In this exercise we work with 17 crystals that contain gallium, whose band gaps were computed at the rev-vdW-DF2 level in CP2K. Before these calculations, all structures were relaxed with a different method, PBEsol. Keep in mind that the mean atomic mass follows from the formula alone.

| crystal | structure | mean atomic mass (u) | band gap (eV) |
|---|---|---|---|
| Ga2Tl2Te3Se | Fmm2 | 126.25 | 0.177 |
| Zn3Ga2Hg3 | Amm2 | 117.17 | 0.000 |
| Zn3Ga2Au3 | Amm2 | 115.81 | 0.000 |
| GaIn3Te4 | P-1 | 115.57 | 0.000 |
| Ga4Pt | Ccce | 94.79 | 0.000 |
| Al2Ga3Sb4As | Cm | 82.51 | 0.423 |
| TiGa3 | I4/mmm | 64.26 | 0.000 |
| GaInS2 | Pmn2_1 | 62.17 | 1.276 |
| Ga2SeS2 | Cc | 56.51 | 0.963 |
| Sr2TaGaO6 | I4/m | 52.19 | 4.228 |
| Al3Ga2InP6 | Cm | 43.42 | 1.551 |
| Sc2GaInN4 | P2/m | 41.31 | 1.595 |
| YSc2Ga2N5 | Immm | 38.83 | 0.857 |
| Ga3AlN4 | P3m1 | 36.52 | 2.283 |
| Sc2GaN3 | Immm | 33.61 | 0.861 |
| ScAlGa2N4 | Cmmm | 33.43 | 0.198 |
| Al7GaN8 | Pmm2 | 23.17 | 3.257 |

Next, set band gap against mean atomic mass. On the whole, the crystals with a larger band gap are those with a lower mean atomic mass. Against the tendency, Sr2TaGaO6 combines a larger band gap than ScAlGa2N4 (4.228 eV against 0.198 eV) with a mean atomic mass that is higher (52.19 u against 33.43 u).